This table collects the substitution energy, distance to the site's neighbours and change in volume per atom of 10 niobium-doped crystals. The values come from r2SCAN calculations carried out in the unnamed code.

| crystal | crystal structure | defect | substitution energy (eV) | mean distance to neighbours (Å) | change in volume (%) |
|---|---|---|---|---|---|
| ZrHfSn | P-62m | Nb-doped, cell of 27 atoms | 0.4 | 2.817 | -0.64 |
| Zr5Si3 | P6_3/mcm | Nb-doped, cell of 32 atoms | 0.1 | 2.777 | -0.87 |
| TaAs | I4_1md | Nb-doped, cell of 36 atoms | -0.3 | 2.619 | 0.08 |
| Ta2Ni3 | P4/nmm | Nb-doped, cell of 40 atoms | 0.3 | 2.588 | 0.05 |
| Co3W | P6_3/mmc | Nb-doped, cell of 24 atoms | -0.6 | 2.558 | 0.21 |
| TiB | Pnma | Nb-doped, cell of 32 atoms | 0.0 | 2.403 | 0.52 |
| VWN2 | Imm2 | Nb-doped, cell of 32 atoms | 0.5 | 2.177 | 1.56 |
| VO2 | Pnma | Nb-doped, cell of 24 atoms | -1.0 | 1.997 | 3.12 |
| ReMoO6 | P4mm | Nb-doped, cell of 32 atoms | -2.1 | 1.985 | 1.95 |
| ZrTi3O8 | Pm | Nb-doped, cell of 24 atoms | 1.9 | 1.937 | 3.31 |

- Of all entries, Nb-doped ZrTi3O8 has the largest change in volume per atom, at 3.31 %. Nb-doped Zr5Si3 has the smallest, at -0.87 %.
- A larger change in volume per atom generally goes with a smaller distance to the site's neighbours.
- An exception is Nb-doped ZrHfSn. With a larger change in volume per atom than Nb-doped Zr5Si3 (-0.64 % and -0.87 %), it has the larger distance to the site's neighbours (2.817 Å and 2.777 Å).
- The 3 crystals that contain oxygen have a mean change in volume per atom of 2.79 %, against 0.13 % for the others.

The energies refer to neutral defects, with the pure elements as the source and sink of atoms.